## Computed mean nearest-neighbour distance and surface energy across films that contain titanium

The table below lists the mean nearest-neighbour distance and surface energy of 11 films that contain titanium, all calculated with PET-OMat-S in UPET 0.3.1.

| crystal | crystal structure | film | mean nearest-neighbour distance (Å) | surface energy (J/m²) |
|---|---|---|---|---|
| ZrTi2N3(10-10) | P-3m1 | 5.3 Å | 1.9649 | 2.50 |
| TiTaAl2C4(010) | C2/m | 7.7 Å | 2.1011 | 2.46 |
| TiNiSi(001) | Pnma | 3.5 Å | 2.3551 | 2.18 |
| Ti4CrFe2Ni(11-20) | R3m | 4.2 Å | 2.3935 | 2.01 |
| TiAl2Ni3(11-20) | P-3m1 | 4.1 Å | 2.4244 | 1.64 |
| TiS(11-20) | WC type | 9.8 Å | 2.4395 | 1.43 |
| TiGe2(010) | Immm | 5.3 Å | 2.6913 | 1.32 |
| TiVSi2(010) | Cmmm | 4.2 Å | 2.5375 | 1.05 |
| HfTiO4(100) | P-42_1m | 7.1 Å | 1.9188 | 0.95 |
| TiVN2(110) | P4/mmm | 6.2 Å | 2.0301 | 0.89 |
| TiNbO4(100) | Cmmm | 13.4 Å | 1.9316 | 0.50 |

Across this set, knowing the surface energy of a crystal says little about its mean nearest-neighbour distance.